### Band gap, Young's modulus and longitudinal speed of sound for crystals that contain silicon

Each row holds one of 6 crystals that contain silicon. The columns give the band gap, Young's modulus and longitudinal speed of sound, calculated with r2SCAN in the unnamed plane-wave code.

```
crystal  structure  band gap (eV)  Young's modulus (GPa)  longitudinal speed of sound (km/s)
Si4GeC5       P3m1            2.0                  447.5                              11.169
TiTaSi4       F222            0.0                  316.6                               7.230
TiTaSi4       P2/c            0.0                  313.6                               7.204
TaSi2         Fddd            0.0                  313.0                               6.222
TiSi2         Fddd            0.0                  288.8                               8.708
GdSiO         R-3m            0.7                  167.1                               5.633
```

As a rule, a higher Young's modulus comes with a higher longitudinal speed of sound. The trend is clear but not strict. TiTaSi4 (P2/c) and TiSi2 go against this tendency. TiTaSi4 (P2/c) has the higher Young's modulus of the two (313.6 GPa against 288.8 GPa). Yet its longitudinal speed of sound is lower (7.204 km/s against 8.708 km/s). The highest Young's modulus in the table belongs to Si4GeC5, at 447.5 GPa. The lowest belongs to GdSiO, at 167.1 GPa.